## Comparing band gaps across crystals of space group Cmcm that contain oxygen

Below, the table shows the band gaps of 9 crystals of space group Cmcm that contain oxygen, as we calculate them with WC in Quantum ESPRESSO. For the geometry, we rely on a prior relaxation with PBE. We do not calculate the mean atomic mass. We take it from the formula of each crystal.

| crystal | band gap (eV) | mean atomic mass (u) |
|---|---|---|
| NaHO | 2.8 | 13.33 |
| VPO4 | 0.0 | 24.32 |
| MgTi2O5 | 2.8 | 25.00 |
| AsPO4 | 1.3 | 28.32 |
| NbPO4 | 0.0 | 31.31 |
| NbAsO4 | 1.4 | 38.64 |
| TaPO4 | 0.0 | 45.99 |
| TaAsO4 | 1.8 | 53.31 |
| SrHfO3 | 4.0 | 62.82 |

The mean band gap is 0.3 eV for the 4 crystals that contain phosphorus, compared with 2.6 eV for the rest of the table. We find no clear connection between the mean atomic mass and the band gap of these crystals.